Calculated electronic permittivity, maximum zone-centre phonon frequency without LO shift and static permittivity of crystals of space group F-43m

Here are the electronic permittivity, maximum zone-centre phonon frequency without LO shift and static permittivity I calculated for 6 crystals of space group F-43m, using PBE as implemented in VASP.

\begin{tabular}{lrrr}
\hline
crystal & electronic relative permittivity & max. phonon at Γ, no LO shift (cm⁻¹) & static relative permittivity \\
\hline
HfTiO4 & 2.70 & 971.5 & 5 \\
CsClO4 & 2.09 & 1013.0 & 6 \\
RbNaTiF6 & 2.09 & 577.9 & 6 \\
RbClO4 & 2.05 & 1014.8 & 7 \\
KClO4 & 2.04 & 1015.7 & 11 \\
SrHfMoO6 & 6.06 & 895.4 & 532 \\
\hline
\end{tabular}

The electronic permittivity and the maximum zone-centre phonon frequency without LO shift broadly run against each other here, so that a higher electronic permittivity usually comes with a lower maximum zone-centre phonon frequency without LO shift. Not every pair fits, though. HfTiO4 has an electronic permittivity of 2.70 and RbNaTiF6 one of 2.09, so HfTiO4 is the one with the higher electronic permittivity, and still its maximum zone-centre phonon frequency without LO shift of 971.5 cm⁻¹ is higher than the 577.9 cm⁻¹ of RbNaTiF6. The highest maximum zone-centre phonon frequency without LO shift belongs to KClO4 and the lowest maximum zone-centre phonon frequency without LO shift belongs to RbNaTiF6, with values of 1015.7 cm⁻¹ and 577.9 cm⁻¹. Among the crystals that contain chlorine, of which there are 3, the mean maximum zone-centre phonon frequency without LO shift comes to 1014.5 cm⁻¹. The other crystals have a mean of 814.9 cm⁻¹.